### Table of volume per atom, lattice parameter c, band gap and lattice parameter b for a set of crystals of space group P2 that contain oxygen

The following table gives calculated values for 9 crystals of space group P2 that contain oxygen. The volume per atom, lattice parameter c, band gap and lattice parameter b were computed with r2SCAN, and all runs were performed with GPAW 26.7.0.

```
crystal,volume per atom (Å³),c (Å),band gap (eV),b (Å)
Hf2TiGeO8,12.463,5.70,3.5,5.4626
ZrSiGeO6,18.225,5.65,5.2,6.1280
HfSiGeO6,18.127,5.63,5.1,6.1155
TiSiGeO6,16.732,5.44,4.8,5.9397
LaYTaNbO8,13.004,5.40,4.1,5.5943
Hf3SnO8,12.156,5.22,4.4,5.7270
HfGe2SnO8,10.586,5.03,3.1,5.5331
MgCdW2O8,11.760,5.01,3.6,5.8023
Ge3SnO8,9.790,4.89,2.4,5.4261
```

The band gap ranges from 2.4 eV for Ge3SnO8 to 5.2 eV for ZrSiGeO6. A larger band gap is, for the most part, accompanied by a larger lattice parameter b. The comparison of Hf2TiGeO8 with HfGe2SnO8 runs against this tendency. Although the band gap of Hf2TiGeO8 is larger, at 3.5 eV compared with 3.1 eV, its lattice parameter b of 5.4626 Å is smaller than the 5.5331 Å of HfGe2SnO8. Averaged over the 3 crystals that contain silicon, the band gap is 5.0 eV. For the remaining crystals the mean is 3.5 eV.